The table below holds the volume per atom and density of 18 crystals that contain platinum. All values were calculated with PBEsol in CP2K 2026.2.

<table>
<tr><th>crystal</th><th>structure</th><th>volume per atom (Å³)</th><th>density (g/cm³)</th></tr>
<tr><td>Sr2HgPt</td><td>R3m</td><td>35.368</td><td>6.70</td></tr>
<tr><td>La2Hg3Pt3</td><td>Amm2</td><td>22.362</td><td>13.60</td></tr>
<tr><td>Hg2Pt</td><td>P4/mmm</td><td>22.141</td><td>14.91</td></tr>
<tr><td>PtSb</td><td>NiAs type</td><td>21.240</td><td>12.39</td></tr>
<tr><td>Al4Pt</td><td>Ccce</td><td>17.698</td><td>5.69</td></tr>
<tr><td>Ti3Pt3SiGe2</td><td>C222</td><td>17.227</td><td>9.66</td></tr>
<tr><td>TiPt</td><td>CsCl type</td><td>15.505</td><td>13.01</td></tr>
<tr><td>Pt2Si</td><td>I4/mmm</td><td>15.390</td><td>15.04</td></tr>
<tr><td>NiPt2Ge2</td><td>Amm2</td><td>15.228</td><td>12.96</td></tr>
<tr><td>TiPtSi2</td><td>Pmn2_1</td><td>15.171</td><td>8.18</td></tr>
<tr><td>NiPt3Si3Ge</td><td>Pm</td><td>14.650</td><td>11.35</td></tr>
<tr><td>CuPt3</td><td>Cu3Au type</td><td>14.245</td><td>18.91</td></tr>
<tr><td>PtSi2SnC2</td><td>Imm2</td><td>14.232</td><td>7.66</td></tr>
<tr><td>VPt</td><td>Pmma</td><td>13.810</td><td>14.79</td></tr>
<tr><td>NiPtGe</td><td>Amm2</td><td>13.752</td><td>13.14</td></tr>
<tr><td>Al6Cu3PtRu2</td><td>P4/mmm</td><td>13.400</td><td>7.74</td></tr>
<tr><td>Al6Co3PtRu2</td><td>P4/mmm</td><td>12.491</td><td>8.15</td></tr>
<tr><td>PtO2</td><td>Pnnm</td><td>10.730</td><td>11.71</td></tr>
</table>

The volume per atom does not follow the density in any clear way here. Density is fixed by two quantities, the mean atomic mass and the volume per atom. Taking their ratio in u per Å³ and multiplying by 1.6605 converts it to g/cm³. The 3 crystals that contain aluminium have a mean density of 7.19 g/cm³, the others one of 12.27 g/cm³. In the table, the highest density belongs to CuPt3 (18.91 g/cm³) and the lowest density to Al4Pt (5.69 g/cm³).